## Crystals that contain cobalt, computed bulk modulus, elastic constant C13 and longitudinal speed of sound

Calculations with MACE-MPA-0 in MACE gave bulk modulus, elastic constant C13 and longitudinal speed of sound for 13 crystals that contain cobalt. The results are listed below.

| crystal | bulk modulus (GPa) | C13 (GPa) | longitudinal speed of sound (km/s) |
|---|---|---|---|
| NbCo2Rh (P4/mmm) | 247.3 | 190 | 6.33 |
| TiCo6SiGe5 (P6mm) | 190.5 | 115 | 6.32 |
| Al3Co (R-3m) | 97.0 | 58 | 6.11 |
| FeCoNi5Pd (P4/mmm) | 206.4 | 160 | 6.10 |
| FeCo2Ni4Pd (P-4m2) | 194.5 | 156 | 5.94 |
| Nb5Co11 (P4mm) | 208.6 | 180 | 5.86 |
| Co4Ni5Mo3 (P4/mmm) | 203.2 | 155 | 5.80 |
| VCoGe (P6_3/mmc) | 185.6 | 112 | 5.63 |
| TaCoNi3Ge (P3m1) | 215.5 | 149 | 5.21 |
| Co5Pd3 (P-6m2) | 176.6 | 101 | 5.18 |
| CoNi3Ag4 (R3m) | 123.2 | 70 | 4.40 |
| CoNiSn4 (P4/mmm) | 80.0 | 45 | 3.92 |
| Co2Au3 (R-3m) | 151.2 | 108 | 3.67 |

- Crystals with a higher bulk modulus mostly have a higher elastic constant C13 as well.
- Compare TaCoNi3Ge and FeCoNi5Pd. For TaCoNi3Ge, the bulk modulus is 215.5 GPa, for FeCoNi5Pd it is 206.4 GPa. So the bulk modulus of TaCoNi3Ge is higher. But the elastic constant C13 of TaCoNi3Ge, 149 GPa, is lower than that of FeCoNi5Pd, 160 GPa.
- The elastic constant C13 is highest for NbCo2Rh (190 GPa) and lowest for CoNiSn4 (45 GPa).